The table lists mean nearest-neighbour distance and surface energy for 10 films that contain aluminium, all calculated with SevenNet-0+D3(BJ) in SevenNet.

| crystal | crystal structure | film | mean nearest-neighbour distance (Å) | surface energy (J/m²) |
|---|---|---|---|---|
| AlGa4As5(11-20) | R3m | 4.0 Å | 2.4378 | 0.670 |
| AlGaO3(11-20) | R3c | 9.8 Å | 1.8623 | 1.860 |
| AlIn2SbAs2(010) | Imm2 | 4.3 Å | 2.5800 | 0.551 |
| ScAlInN3(11-20) | P3m1 | 9.4 Å | 2.0336 | 2.007 |
| Al2AsP(11-20) | P3m1 | 7.8 Å | 2.3695 | 0.887 |
| ScAl5N6(010) | C2/m | 13.2 Å | 1.9706 | 4.035 |
| Al4C3(10-11) | R-3m | 5.8 Å | 1.9480 | 1.871 |
| AlAs(10-10) | wurtzite | 6.9 Å | 2.4110 | 0.741 |
| AlInCdO4(11-20) | R3m | 5.0 Å | 1.9562 | 1.131 |
| AlGa2Sb3(11-20) | P3m1 | 6.5 Å | 2.6380 | 0.598 |

On the whole, the crystals with a higher surface energy are those with a smaller mean nearest-neighbour distance, with some exceptions. ScAl5N6(010) runs against this: its surface energy is higher than that of AlGaO3(11-20) (4.035 J/m² against 1.860 J/m²), yet its mean nearest-neighbour distance, 1.9706 Å, is larger than the 1.8623 Å of AlGaO3(11-20). Comparing ScAlInN3(11-20) with AlInCdO4(11-20) gives a further exception: the surface energy is higher for ScAlInN3(11-20) (2.007 J/m²) than for AlInCdO4(11-20) (1.131 J/m²), but the mean nearest-neighbour distance is larger for ScAlInN3(11-20) (2.0336 Å) than for AlInCdO4(11-20) (1.9562 Å).